This table lists 6 hydrogen interstitials in crystals that contain oxygen with their maximum gap near the Fermi level and maximum atomic spin moment. All values were calculated with PBEsol in VASP.

| crystal | crystal structure | defect | max. gap near the Fermi level (eV) | max. spin moment of an atom (μB) |
|---|---|---|---|---|
| Na2Cu2TeO6 | C2/m | H interstitial, cell of 34 atoms | 0.30 | 0.53 |
| Mg3MnO4 | Pm-3m | H interstitial, cell of 33 atoms | 0.55 | 4.24 |
| AgCNO | R3m | H interstitial, cell of 33 atoms | 1.41 | 0.29 |
| TiZn2O4 | P4_322 | H interstitial, cell of 29 atoms | 2.31 | 0.25 |
| HfTiO4 | Pc | H interstitial, cell of 25 atoms | 2.77 | 0.40 |
| LuScSi2O7 | C2 | H interstitial, cell of 34 atoms | 4.86 | 0.26 |

At the top end of the maximum gap near the Fermi level range stands the H interstitial in LuScSi2O7 with 4.86 eV. The bottom end is the H interstitial in Na2Cu2TeO6 with 0.30 eV. On the whole, maximum gap near the Fermi level and maximum atomic spin moment move in opposite directions: where the maximum gap near the Fermi level is larger, the maximum atomic spin moment tends to be smaller. Not every pair follows this. The H interstitial in Mg3MnO4 has a larger maximum gap near the Fermi level than the H interstitial in Na2Cu2TeO6, 0.55 eV against 0.30 eV, yet its maximum atomic spin moment is larger: 4.24 μB against 0.53 μB.